Computed data for crystals of space group R-3: band gaps

We calculated the band gaps of 10 crystals of space group R-3 with PBEsol in Quantum ESPRESSO. The table collects the results. Unlike the other columns, the mean atomic mass follows directly from the formula.

\begin{tabular}{lrr}
\hline
crystal & band gap (eV) & mean atomic mass (u) \\
\hline
Ba2Hf7O16 & 4.09 & 71 \\
Ba2Hf7S16 & 1.50 & 81 \\
SICl & 1.31 & 65 \\
Ba2Hf7Se16 & 1.11 & 112 \\
InCuC2O6 & 0.32 & 30 \\
Y2AlNiO6 & 0.00 & 36 \\
CoNiO3 & 0.00 & 33 \\
La2TiInO6 & 0.00 & 54 \\
AgSbO3 & 0.00 & 56 \\
NbVIn2O6 & 0.00 & 47 \\
\hline
\end{tabular}

In the series Ba2Hf7O16 4.09 eV, Ba2Hf7S16 1.50 eV, Ba2Hf7Se16 1.11 eV, one element moves down its group and the band gap decreases at each step. Where the band gap is larger, the mean atomic mass is mostly higher as well. One exception is InCuC2O6, whose band gap (0.32 eV) is larger than that of La2TiInO6 (0.00 eV) while its mean atomic mass (30 u) is lower than that of La2TiInO6 (54 u).

With PBEsol, band gaps usually come out smaller than in measurements. The calculations leave open whether all of these crystals can be made, and some of them exist only on paper.